## Lanthanum vacancies: calculated outward shift of the neighbours and maximum shift of a host atom

For 12 lanthanum vacancies, the outward shift of the neighbours and maximum shift of a host atom were calculated with MACE-MPA-0, using MACE. The results are given in the following table.

```
crystal     crystal structure                                                                   defect  mean outward shift of neighbours (Å)  max. shift of a host atom (Å)
La2O3                   P-3m1     La vacancy, +1% biaxial strain in the (0001) plane, cell of 29 atoms                                  0.43                            1.0
NaLaZr2O6                Imm2                                             La vacancy, cell of 39 atoms                                  0.34                            0.4
SrLaCuO4                 I4mm                                             La vacancy, cell of 34 atoms                                  0.23                            0.3
La2H5                I4_1/amd                                             La vacancy, cell of 27 atoms                                  0.22                            0.3
LaAlO3                   Imma                                             La vacancy, cell of 39 atoms                                  0.10                            0.2
LaYAl2O6                  R32                                             La vacancy, cell of 39 atoms                                  0.10                            0.1
LaAl2BiO6               I-42m                                             La vacancy, cell of 39 atoms                                  0.10                            0.2
La2FeRuSi2              P-4m2                                             La vacancy, cell of 23 atoms                                  0.00                            0.1
LaFeSi                 P4/nmm                                             La vacancy, cell of 23 atoms                                 −0.01                            0.1
LaRh3B2                P6/mmm                                             La vacancy, cell of 35 atoms                                 −0.05                            0.7
LaGa2                    Cmmm  La vacancy, −2.4% biaxial strain in the (11-20) plane, cell of 23 atoms                                 −0.07                            0.4
La2Se2S                 P-6m2                               La vacancy (3-fold site), cell of 34 atoms                                 −0.26                            0.4
```

Among these crystals, the La vacancy in La2Se2S had the smallest outward shift of the neighbours (−0.26 Å) and the La vacancy in La2O3 the largest (0.43 Å). For these crystals, the outward shift of the neighbours was not a useful guide to the maximum shift of a host atom, as the two showed no clear relation. A mean outward shift of the neighbours of 0.22 Å was found for the 6 crystals that contain oxygen, and one of −0.03 Å for the rest.